# Crystals of space group P4/mmm: elastic constant C33 and linear thermal expansion coefficient at 300 K

For 8 crystals of space group P4/mmm, I computed the elastic constant C33 and linear thermal expansion coefficient at 300 K with UPET at the PET-OMAD-S level, and the results are collected in the following table.

| crystal | C33 (GPa) | linear thermal expansion at 300 K (×10⁻⁶/K) |
|---|---|---|
| NbRhIr2 | 446 | 6.3 |
| NbW3 | 392 | 5.1 |
| TaCo2Ru | 377 | 5.3 |
| TaPd | 333 | 11.1 |
| CuIr | 271 | 12.7 |
| NiCu | 238 | 14.1 |
| Al2CuRh | 178 | 14.5 |
| Cd3SnS4 | 136 | 18.3 |

Cd3SnS4 has the largest linear thermal expansion coefficient at 300 K in the table, at 18.3 ×10⁻⁶/K, while NbW3 has the smallest, at 5.1 ×10⁻⁶/K. Crystals with a larger linear thermal expansion coefficient at 300 K mostly have a lower elastic constant C33.

Compared with NbW3, NbRhIr2 has a larger linear thermal expansion coefficient at 300 K, 6.3 ×10⁻⁶/K against 5.1 ×10⁻⁶/K. Its elastic constant C33, however, is higher: 446 GPa for NbRhIr2 and 392 GPa for NbW3. The mean linear thermal expansion coefficient at 300 K is 13.8 ×10⁻⁶/K for the 3 crystals that contain copper and 9.2 ×10⁻⁶/K for the others.